Calculated effective hole mass, volume per atom and effective electron mass for crystals of space group Pmm2

Here are effective hole mass, volume per atom and effective electron mass for 11 crystals of space group Pmm2. None of these are measured. They were calculated with PBEsol in SIESTA.

```
crystal     hole mass (mₑ)  volume per atom (Å³)  electron mass (mₑ)
Mg4PTe2Br              0.7                  30.9                0.19
MgCdSeS                0.4                  25.4                0.17
Al2In4AsP5             0.2                  24.4                0.10
AlGaInP3               0.2                  22.3                0.24
AlGaAsP                0.2                  21.8                0.31
Al2Ga4AsP5             0.2                  21.0                0.36
ZrSnPb2O6              0.6                  14.3                0.44
Sc7GaN8                2.2                  13.9                1.50
Ba2ScNbO6              1.6                  13.9                0.72
TiSnPb2O6              0.6                  13.4                0.55
Ta3NbO10               1.8                  12.3                0.55
```

The volume per atom ranges from 12.3 Å³ for Ta3NbO10 to 30.9 Å³ for Mg4PTe2Br. There is a tendency here. A larger effective electron mass mostly means a smaller volume per atom. The tendency does not hold for Sc7GaN8 and Ta3NbO10. The effective electron mass is 1.50 mₑ for Sc7GaN8 and 0.55 mₑ for Ta3NbO10. The volume per atom is 13.9 Å³ for Sc7GaN8 and 12.3 Å³ for Ta3NbO10, so larger for Sc7GaN8.